Formation energy and mean nearest-neighbour distance of crystals of space group Pm that contain arsenic

Calculations with PET-MAD-S 1.6, performed in UPET, provide the formation energy and mean nearest-neighbour distance of the 18 crystals of space group Pm that contain arsenic tabulated below. The column for mean atomic mass requires no calculation, since it is determined by the chemical formula.

| crystal | formation energy (eV/atom) | mean atomic mass (u) | mean nearest-neighbour distance (Å) |
|---|---|---|---|
| GaSbAsP | -0.033 | 74 | 2.473 |
| In4SbAs2N | -0.131 | 93 | 2.432 |
| Ag6AsPSe8 | -0.145 | 87 | 2.414 |
| AlGa2InSb3As | -0.242 | 90 | 2.603 |
| Ga2In6As7N | -0.247 | 85 | 2.455 |
| GaIn5Sb3As2P | -0.269 | 99 | 2.627 |
| GaInSbAs | -0.275 | 95 | 2.563 |
| Ga4As2PN | -0.286 | 59 | 2.190 |
| AlIn4SbAsP3 | -0.337 | 78 | 2.556 |
| Al7Ga2InSb6As4 | -0.347 | 74 | 2.571 |
| NbMo3As4 | -0.383 | 85 | 2.535 |
| AlGa5As3P2N | -0.387 | 56 | 2.258 |
| Al3Ga3Sb2As2P2 | -0.430 | 62 | 2.438 |
| Ga10SbAs2P7 | -0.447 | 59 | 2.379 |
| Al2Ga2AsP2N | -0.456 | 43 | 2.163 |
| Al7GaAs8 | -0.594 | 54 | 2.458 |
| Zr2As3PS12 | -0.664 | 46 | 2.167 |
| TaNbAsP | -0.891 | 95 | 2.550 |

The data suggest that mean nearest-neighbour distance and mean atomic mass are linked, in the sense that a higher mean atomic mass is mostly found together with a larger mean nearest-neighbour distance. The trend does not hold for all pairs. The mean nearest-neighbour distance of Al7Ga2InSb6As4 is larger than that of In4SbAs2N (2.571 Å against 2.432 Å), but its mean atomic mass is lower (74 u against 93 u). Among the entries, GaIn5Sb3As2P has the largest mean nearest-neighbour distance, at 2.627 Å, and Al2Ga2AsP2N has the smallest mean nearest-neighbour distance, at 2.163 Å. A similar mean nearest-neighbour distance does not imply a similar mean atomic mass. For Ga2In6As7N and Al3Ga3Sb2As2P2, the mean nearest-neighbour distance is 2.455 Å and 2.438 Å, respectively, while the mean atomic mass is 85 u and 62 u.